The table lists the volume per atom, minimum optical phonon frequency and density of 18 crystals of two elements, calculated with PET-OMAD-S in UPET 0.3.1.

| crystal | structure | volume per atom (Å³) | min. optical phonon at Γ (cm⁻¹) | density (g/cm³) |
|---|---|---|---|---|
| MgN2 | I4/mmm | 9.6 | 233 | 3.0 |
| ZnO | wurtzite | 11.8 | 86 | 5.7 |
| CoMo | P4/mmm | 12.6 | 179 | 10.2 |
| Sn3C5 | P-43m | 12.8 | 158 | 6.8 |
| RhMo | R-3m | 14.3 | 114 | 11.5 |
| Al2Cu | I4/mcm | 14.5 | 133 | 4.5 |
| TiGa | P4/mmm | 15.1 | 193 | 6.5 |
| AlGa | R-3m | 16.7 | 96 | 4.8 |
| PtGe2 | Pnnm | 17.4 | 64 | 10.8 |
| TaS4 | P4/mcc | 18.1 | 93 | 5.7 |
| YAl3 | Cu3Au type | 18.9 | 158 | 3.7 |
| AgSn | I4_1/amd | 20.8 | 32 | 9.1 |
| RhSn2 | fluorite | 21.0 | 144 | 9.0 |
| Ga2Se3 | R-3c | 21.3 | 44 | 5.9 |
| ZrS2 | Fd-3m | 22.6 | 57 | 3.8 |
| ZrSe2 | fluorite | 22.9 | 111 | 6.0 |
| Y4Se3 | R-3m | 24.8 | 65 | 5.7 |
| AuBi4 | Ccce | 28.9 | 20 | 11.9 |

Of all entries, the density is highest for AuBi4, at 11.9 g/cm³, and lowest for MgN2, at 3.0 g/cm³. No clear relation between density and minimum optical phonon frequency is evident in this table. Separating the table into the 3 crystals that contain aluminium and the rest gives mean values of density of 4.3 g/cm³ and 7.4 g/cm³, respectively. A close agreement in density between AgSn (9.1 g/cm³) and RhSn2 (9.0 g/cm³) is not reflected in their minimum optical phonon frequency, which is 32 cm⁻¹ for AgSn and 144 cm⁻¹ for RhSn2.